This table holds calculated density of states near the Fermi level and change in volume per atom for 13 point defects in crystals that contain molybdenum. The method was r2SCAN+rVV10, and the unnamed program.

| crystal | crystal structure | defect | DOS within 0.4 eV of the Fermi level (states/eV per atom) | change in volume (%) |
|---|---|---|---|---|
| NbMo3C2N2 | P3m1 | P-doped, cell of 32 atoms | 0.29 | 2.757 |
| TiMoSi | Ima2 | 25% Ta | 0.66 | 1.435 |
| NbAl10Mo | R-3 | Ta-doped, cell of 48 atoms | 0.22 | 0.681 |
| RhMo | R-3m | Pt-doped, −1% biaxial strain in the (0001) plane, cell of 32 atoms | 0.90 | 0.183 |
| RuMo | WC type | W-doped, cell of 36 atoms | 0.88 | 0.077 |
| MoN | P6_3mc | W-doped, cell of 32 atoms | 0.36 | 0.041 |
| TaMoC2 | P-6m2 | N-doped, cell of 48 atoms | 0.45 | -0.245 |
| Al5Mo | P6_322 | 12.5% Mn | 0.21 | -0.852 |
| Mo5Si3 | I4/mcm | 10% V | 0.57 | -1.271 |
| TaWMo2S8 | Pmm2 | Cl-doped, cell of 24 atoms | 0.30 | -1.463 |
| ReMo3Te8 | Pmm2 | 6.25% Sb | 0.39 | -1.475 |
| Mo5SiB2 | I4/mcm | 10% Cr | 0.62 | -2.185 |
| ReMo3S8 | Pmm2 | V-doped, cell of 24 atoms | 0.24 | -2.188 |

A plot of the change in volume per atom against the density of states near the Fermi level for these crystals would show no clear trend. The highest density of states near the Fermi level in the table is that of Pt-doped RhMo, at 0.90 states/eV per atom, and the lowest is that of Al5Mo with 12.5% Mn, at 0.21 states/eV per atom.